Ionisation energy and band gap for films with (11-20) faces that contain phosphorus

For 8 films with (11-20) faces that contain phosphorus, the table shows ionisation energy and band gap. These are results of PBE calculations run in SIESTA 5.4.2. Geometries come from an earlier relaxation with PBEsol.

```
crystal,crystal structure,film,ionisation energy (eV),band gap (eV)
B2PN(11-20),R3m,7.2 Å,4.90,0.2
BaSrPI(11-20),R3m,6.9 Å,2.40,0.8
AlGa3AsP3(11-20),R3m,9.7 Å,5.20,0.9
AlGa2Sb2P(11-20),P3m1,4.2 Å,5.04,1.5
In2SbP(11-20),R3m,4.4 Å,4.94,1.6
In3AsPN(11-20),P3m1,4.0 Å,5.14,1.7
AlIn4As2P3(11-20),R3m,4.2 Å,5.31,1.9
Al2In3P5(11-20),R3m,4.0 Å,5.55,2.0
```

The ionisation energy and the band gap broadly rise together in this table. One exception: AlGa3AsP3(11-20) has a higher ionisation energy than In2SbP(11-20), 5.20 eV against 4.94 eV, but a smaller band gap, 0.9 eV against 1.6 eV. Of the crystals listed, Al2In3P5(11-20) has the largest band gap (2.0 eV). The smallest belongs to B2PN(11-20) (0.2 eV). The ionisation energy hardly differs between B2PN(11-20) and In2SbP(11-20), 4.90 eV and 4.94 eV. Their band gap does: 0.2 eV and 1.6 eV.